For 7 crystals of space group Pmm2, we collect here the density of states near the Fermi level and maximum atomic spin moment as obtained from LDA calculations carried out in GPAW. All calculations start from crystal structures that were first relaxed with rev-vdW-DF2.

| crystal | DOS within 0.2 eV of the Fermi level (states/eV per atom) | max. spin moment of an atom (μB) |
|---|---|---|
| Cr2SeI2O | 0.5 | 2.9 |
| FeCuTeSe | 0.8 | 2.4 |
| Cr2BiIBr2 | 0.5 | 3.1 |
| Co2SeI2O | 1.0 | 0.9 |
| Cr2PIBr2 | 0.3 | 3.0 |
| MnFeTeSe | 0.7 | 1.9 |
| TiAlSb2O6 | 0.2 | 0.4 |

Within this table, the density of states near the Fermi level and the maximum atomic spin moment show no clear relation to each other. In terms of density of states near the Fermi level, the table spans from TiAlSb2O6, at 0.2 states/eV per atom, up to Co2SeI2O, at 1.0 states/eV per atom. The mean density of states near the Fermi level is 0.8 states/eV per atom among the 4 crystals that contain selenium and 0.3 states/eV per atom among the remaining ones.